### Calculated change in volume per atom, density of states near the Fermi level and distance to the site's neighbours of point defects in crystals that contain aluminium

The table below gives the change in volume per atom, density of states near the Fermi level and distance to the site's neighbours of 18 point defects in crystals that contain aluminium, as calculated with PBEsol in the unnamed code.

```
crystal      crystal structure                                              defect  change in volume (%)  DOS within 0.4 eV of the Fermi level (states/eV per atom)  mean distance to neighbours (Å)
Al2CuO4                 spinel                           N-doped, cell of 28 atoms                 0.368                                                       0.48                           1.9273
MnAlFe2                Heusler                          Co-doped, cell of 32 atoms                 0.101                                                       0.86                           2.4280
AlRh                 CsCl type                          Co-doped, cell of 32 atoms                -0.773                                                       0.34                           2.5278
Al2BiP                    R-3m  5.56% Hf, −1.2% biaxial strain in the (0001) plane                -0.207                                                       0.42                           2.5578
MnAlGe                  P4/nmm                          Ni-doped, cell of 24 atoms                -1.669                                                       0.49                           2.5714
TaAl5Rh4                P4/mmm                          Zn-doped, cell of 40 atoms                -0.064                                                       0.29                           2.5800
Al5GaAs3N3                P3m1                          Te-doped, cell of 48 atoms                 1.620                                                       0.12                           2.5873
La2Al3In                  Pmm2                          Hg-doped, cell of 24 atoms                 0.655                                                       0.59                           2.7086
Al6CoCu2Ir3               Amm2                                            16.7% Ru                -0.186                                                       0.35                           2.7159
AlPd                     P2_13                          Ni-doped, cell of 32 atoms                -0.896                                                       0.28                           2.7353
Al6Cu5Ir                  Pmmm                          Li-doped, cell of 24 atoms                 0.454                                                       0.23                           2.7426
TiAl6W                  P4/mmm                           V-doped, cell of 32 atoms                -0.229                                                       0.33                           2.7592
ThAlRh                   P-62m                                            11.1% Zn                -0.297                                                       0.68                           2.7879
Al7Ni                   I4/mmm                                            3.57% Ga                 0.050                                                       0.35                           2.8322
Al7Si                   P4/mmm                          Sn-doped, cell of 64 atoms                 1.331                                                       0.42                           2.9148
CaAl2              cubic Laves                          Pb-doped, cell of 48 atoms                 1.161                                                       0.49                           2.9389
Ti2AlC                P6_3/mmc                                            5.56% Sn                 0.360                                                       0.40                           2.9972
Nb2AlC                P6_3/mmc                                            12.5% Sn                 1.030                                                       0.36                           2.9994
```

Of all crystals listed, Co-doped MnAlFe2 has the highest density of states near the Fermi level, at 0.86 states/eV per atom, and Te-doped Al5GaAs3N3 the lowest, at 0.12 states/eV per atom. In this table, the density of states near the Fermi level does not follow the distance to the site's neighbours in any clear way. A clear difference in density of states near the Fermi level (0.42 states/eV per atom against 0.12 states/eV per atom) is found between Al2BiP with 5.56% Hf and Te-doped Al5GaAs3N3, even though their distances to the site's neighbours (2.5578 Å and 2.5873 Å) are close.